The chgnet package was used with CHGNet 0.3.0 to calculate lattice parameter a and density. The calculations cover 12 crystals with the cubic perovskite structure that contain oxygen. The table below gives the results. Unlike the other values, the mean atomic mass requires no calculation. The formula determines it.

```
crystal,a (Å),density (g/cm³),mean atomic mass (u)
MgVO3,3.7992,3.73,24.65
MgCrO3,3.7637,3.87,24.86
CaVO3,3.8480,4.05,27.80
MgMnO3,3.7321,4.06,25.45
KNbO3,4.0575,4.47,36.00
YScO3,4.0268,4.62,36.37
YTiO3,3.8934,5.20,36.95
SrVO3,3.9058,5.20,37.31
BaTiO3,4.0362,5.89,46.64
BaCeO3,4.4707,6.05,65.09
SrHfO3,4.1443,7.33,62.82
HfGeO3,4.0718,7.36,59.82
```

The density ranges from 3.73 g/cm³ for MgVO3 to 7.36 g/cm³ for HfGeO3. In this table, a higher mean atomic mass tends to go with a higher density. The tendency has exceptions. BaCeO3 and HfGeO3 are an example of an exception. Although the mean atomic mass of BaCeO3 is higher, at 65.09 u against 59.82 u, its density is lower, at 6.05 g/cm³ against 7.36 g/cm³. BaCeO3 has the heavier atoms of the two, yet it is less dense than HfGeO3. The reason is that its atoms take up more room. Its volume per atom is 17.872 Å³, against 13.501 Å³ for HfGeO3. Going down the group in the series MgVO3 3.73 g/cm³, CaVO3 4.05 g/cm³, SrVO3 5.20 g/cm³, the density increases at every step.